### Films with (110) faces: density of states near the Fermi level and work function

Listed here are 8 films with (110) faces together with their density of states near the Fermi level and work function. The values were computed with LDA in GPAW 26.7.0.

```
crystal,crystal structure,film,DOS within 0.2 eV of the Fermi level (states/eV per atom),work function (eV)
VN(110),zinc blende,4.6 Å,0.931,4.623
TiRu(110),–,"9 Å, Ru at the surface",0.719,4.836
WSi2(110),I4/mmm,4.5 Å,0.707,4.621
Si2Sn(110),I4_1/amd,5.2 Å,0.569,4.467
AlRe2B2(110),Cmmm,8.8 Å,0.561,5.099
InIrBi(110),half-Heusler,9.1 Å,0.558,4.597
AlAu2(110),I4/mmm,9.4 Å,0.255,4.994
B5Sb2P3(110),–,"8 Å, Sb at the surface",0.255,4.407
```

No clear connection between the density of states near the Fermi level and the work function is apparent in these data.